Here are surface energy and electron affinity for 14 films that contain oxygen. Every value was calculated with r2SCAN, using the unnamed code.

```
crystal,crystal structure,film,surface energy (J/m²),electron affinity (eV)
BeO(110),P4_2/mnm,11.4 Å,1.622,1.33
BaSrZn2S2O2(010),Amm2,3.9 Å,0.559,2.09
LaTaO4(100),I-4m2,4.0 Å,0.523,2.22
KBrO3(11-20),R3m,14.8 Å,0.197,2.25
Si2N2O(010),Cmc2_1,11.0 Å,2.270,3.08
MgVO3(110),Cmcm,18.6 Å,1.292,3.11
BaSb2O6(11-20),P-31m,5.4 Å,1.026,3.19
WPbO4(001),I4_1/a,6.0 Å,0.316,3.54
CuBiTeO(100),P4/nmm,4.0 Å,0.324,3.67
Rh2WO6(001),P4_2/mnm,9.0 Å,1.622,4.25
V2O5(100),Pmmn,3.5 Å,0.463,5.21
CoAs2O6(10-11),P-31m,6.1 Å,1.042,5.24
Ag2O3(110),Fdd2,16.2 Å,1.588,6.14
NbNiO4(001),P2/c,9.9 Å,1.190,6.98
```

Surface energy and electron affinity show no clear relation here. Si2N2O(010) has the highest surface energy here (2.270 J/m²), and KBrO3(11-20) the lowest (0.197 J/m²).